Overview of the surface energy and mean nearest-neighbour distance of films that contain mercury

The table below lists the surface energy and mean nearest-neighbour distance of 8 films that contain mercury, which I calculated with PET-MAD-S 1.6+D3(BJ) in UPET 0.3.1.

| crystal | crystal structure | film | surface energy (J/m²) | mean nearest-neighbour distance (Å) |
|---|---|---|---|---|
| KHgSe(001) | C2/m | 14.5 Å | 0.26 | 2.93 |
| HgCdTe2(11-20) | R3m | 7.0 Å | 0.37 | 2.78 |
| CdHg4Te5(11-20) | R3m | 4.6 Å | 0.27 | 2.76 |
| Cd4HgTe4Se(010) | Imm2 | 11.4 Å | 0.42 | 2.74 |
| MgHg2Te2S(100) | Imm2 | 6.7 Å | 0.43 | 2.62 |
| CdHgTeS(11-20) | P3m1 | 6.7 Å | 0.30 | 2.54 |
| Cd3Hg2SeS4(100) | I-4m2 | 8.3 Å | 0.46 | 2.49 |
| MgZn3Hg2O6(100) | C2 | 15.2 Å | 0.88 | 1.97 |

There is a general tendency for the surface energy to be lower when the mean nearest-neighbour distance is larger. This does not hold for Cd4HgTe4Se(010) and CdHgTeS(11-20). Although the mean nearest-neighbour distance of Cd4HgTe4Se(010) is larger (2.74 Å compared with 2.54 Å), its surface energy of 0.42 J/m² is higher than the 0.30 J/m² of CdHgTeS(11-20).